Calculated with PBEsol in the unnamed plane-wave code, the outward shift of the neighbours, defect formation energy and density of states near the Fermi level of 16 titanium vacancies are collected in the table below.

| crystal | crystal structure | defect | mean outward shift of neighbours (Å) | defect formation energy (eV) | DOS within 0.4 eV of the Fermi level (states/eV per atom) |
|---|---|---|---|---|---|
| Ti3Sn | Cu3Au type | Ti vacancy, cell of 31 atoms | -0.010 | 1.194 | 1.46 |
| Ti4HgPbC2 | P-6m2 | Ti vacancy (site 1 of 2), cell of 31 atoms | 0.088 | 4.223 | 0.53 |
| TiAl5Co | P4/mmm | Ti vacancy, cell of 27 atoms | -0.023 | 1.626 | 0.39 |
| TiTaSi4 | Amm2 | Ti vacancy, cell of 29 atoms | -0.106 | 2.049 | 0.32 |
| Ti3MoSi4 | Pmmm | Ti vacancy (site 3 of 3), −1.5% biaxial strain in the (010) plane, cell of 31 atoms | -0.073 | 2.013 | 0.59 |
| TiO | C2/m | Ti vacancy (site 2 of 3), cell of 29 atoms | 0.059 | -3.183 | 0.47 |
| Zr2Ti3N5 | R-3m | Ti vacancy (site 1 of 2), cell of 39 atoms | 0.086 | 4.090 | 0.35 |
| Zr3Ti4N7 | C2/m | Ti vacancy (site 2 of 2), cell of 41 atoms | 0.110 | 3.360 | 0.36 |
| TiPdGe | P-62m | Ti vacancy, cell of 26 atoms | 0.005 | 2.517 | 0.64 |
| Hf2Ti5IrSi8 | Pm | Ti vacancy (site 1 of 5), cell of 31 atoms | -0.136 | 2.144 | 0.44 |
| ZrTi4N5 | C2/m | Ti vacancy (site 1 of 2), cell of 29 atoms | 0.078 | 3.374 | 0.31 |
| ZrTiSi4 | Amm2 | Ti vacancy, cell of 29 atoms | -0.091 | 2.983 | 0.26 |
| HfTi7N4 | Amm2 | Ti vacancy (site 3 of 4), cell of 23 atoms | 0.029 | 4.174 | 0.61 |
| Ti3Co3SiGe2 | P-6 | Ti vacancy, cell of 26 atoms | -0.026 | 2.888 | 0.73 |
| ZrTiH2 | Pmmm | Ti vacancy, cell of 31 atoms | -0.151 | 2.760 | 0.60 |
| Ti2SiGe | P2_1/m | Ti vacancy (site 4 of 4), cell of 31 atoms | -0.083 | 2.621 | 0.49 |

For this set of crystals, density of states near the Fermi level and defect formation energy vary without any clear connection. With 1.46 states/eV per atom, the Ti vacancy in Ti3Sn has the highest density of states near the Fermi level listed, while the Ti vacancy in ZrTiSi4 has the lowest at 0.26 states/eV per atom.

For the defect energies, the defects are neutral and the reference for exchanged atoms is the pure elements.